Comparing band gaps across crystals that contain antimony

In this section we compare 10 crystals that contain antimony. With r2SCAN in GPAW, we calculate their band gaps, which the table lists. The formula of each crystal fixes its mean atomic mass, so this column is not a result of the calculations. These calculations cannot tell whether every crystal here can actually be made. Some exist only on paper.

```
crystal       structure  mean atomic mass (u)  band gap (eV)
CaMnSbF          P4/nmm                    59            0.7
AlInSbN            P3m1                    69            0.0
InBSbAs            Pmm2                    81            0.0
KSbS2              C2/c                    56            1.8
In6Sb5As             Cm                   114            0.0
Ag6SbPS6             R3                    71            1.2
AlGa2SbAs2         Imm2                    73            0.9
Al2In4Sb5P         P3m1                    96            0.0
Zn2Ge2SbAsP2         P1                    67            0.8
InBSbAs              Pm                    81            0.0
```

Most crystals follow one pattern here: the higher the mean atomic mass, the smaller the band gap. Ag6SbPS6 does not follow this trend. Its mean atomic mass is higher than that of CaMnSbF (71 u against 59 u), but its band gap is larger (1.2 eV against 0.7 eV). If we split the table, the 5 crystals that contain indium reach a mean band gap of 0.0 eV, and the rest reach 1.1 eV.